## Computed maximum zone-centre phonon frequency without LO shift and density for a set of crystals that contain nitrogen

This table contains 8 crystals that contain nitrogen. For each, the maximum zone-centre phonon frequency without LO shift and density were calculated with PET-OMAD-S in UPET.

```
crystal	max. phonon at Γ, no LO shift (cm⁻¹)	density (g/cm³)
B3SbAs2N2 (P3m1)	948.0	5.4
YScB2N4 (P4/mmm)	942.6	4.1
Hf3Ti3N8 (Imm2)	827.7	7.9
YSc2BN4 (I-4m2)	778.4	4.6
TaNbN (P4/nmm)	584.5	12.3
ScInN2 (P4/mmm)	520.8	6.5
In5AsP2N2 (I-4m2)	437.4	5.7
SrCaNCl (R3m)	412.4	3.6
```

The maximum zone-centre phonon frequency without LO shift and the density appear unrelated in these data. Whether each of these crystals can be made is not settled by such calculations, and some of them exist only on paper.